This section collects the minimum direct gap and ionisation energy of 10 films with (11-20) faces. Every value was obtained from r2SCAN+D4 calculations carried out in VASP. Before these calculations, the structures were relaxed with a different method, PBE.

| crystal | crystal structure | film | minimum direct gap (eV) | ionisation energy (eV) |
|---|---|---|---|---|
| Si3C(11-20) | P3m1 | 3.4 Å | 0.27 | 4.75 |
| Ga2InSb2As(11-20) | P3m1 | 6.6 Å | 0.79 | 4.99 |
| Ga3Sb2As(11-20) | P3m1 | 8.6 Å | 1.09 | 4.89 |
| GaInSb2(11-20) | P3m1 | 6.8 Å | 1.16 | 5.11 |
| HgCdSe2(11-20) | P3m1 | 8.8 Å | 1.35 | 5.92 |
| Cd5Se2S3(11-20) | R-3m | 4.0 Å | 1.39 | 5.60 |
| MgCd2Te3(11-20) | P3m1 | 7.0 Å | 2.15 | 5.68 |
| GaInAsP(11-20) | P3m1 | 4.1 Å | 2.18 | 5.78 |
| Mg3ZnO4(11-20) | P3m1 | 4.9 Å | 2.78 | 5.60 |
| LiCl(11-20) | wurtzite | 7.9 Å | 6.66 | 7.96 |

The minimum direct gap ranges from 0.27 eV for Si3C(11-20) to 6.66 eV for LiCl(11-20). Sorting the crystals by minimum direct gap reveals a general tendency for the ionisation energy to be higher where the minimum direct gap is larger. The trend does not hold for every pair. For Mg3ZnO4(11-20) the minimum direct gap is 2.78 eV, larger than the 1.35 eV of HgCdSe2(11-20), but the ionisation energy of Mg3ZnO4(11-20) is 5.60 eV, which is lower than the 5.92 eV found for HgCdSe2(11-20).